The following table gathers 14 crystals of two elements, together with their transverse speed of sound, minimum direct gap, mean nearest-neighbour distance and Young's modulus as calculated at the LDA level in SIESTA.

```
crystal,transverse speed of sound (km/s),minimum direct gap (eV),mean nearest-neighbour distance (Å),Young's modulus (GPa)
AgI (wurtzite),0.95,1.39,2.770,15.4
CuBr (zinc blende),1.36,0.94,2.401,29.3
Na3Sb (P6_3/mmc),2.24,0.50,3.053,36.0
BaCl2 (fluorite),1.90,5.79,3.098,36.6
Na3As (P6_3/mmc),2.52,0.18,2.889,40.5
MgCl2 (Pnnm),3.02,4.81,2.467,60.4
Li2Se (antifluorite),3.07,3.55,2.548,68.4
AgH (wurtzite),1.80,2.00,1.892,77.9
Si7Sn (I-42m),4.24,0.53,2.375,135.4
SiGe (Pmma),3.77,0.54,2.379,137.1
TiO2 (I4_1/amd),3.54,2.42,1.915,138.7
BiO2 (C2/c),2.37,0.96,2.144,140.9
MgO (rock salt),6.12,4.81,2.093,320.6
BP (zinc blende),7.33,3.41,1.957,366.8
```

Of all the crystals here, BP has the highest Young's modulus (366.8 GPa), while AgI has the lowest (15.4 GPa). Crystals with a higher Young's modulus tend to have a higher transverse speed of sound as well.

Contrary to this tendency, AgH has a higher Young's modulus than Na3As (77.9 GPa against 40.5 GPa), while its transverse speed of sound is lower (1.80 km/s against 2.52 km/s). The 3 crystals that contain oxygen have a mean Young's modulus of 200.1 GPa, while the others average 91.3 GPa.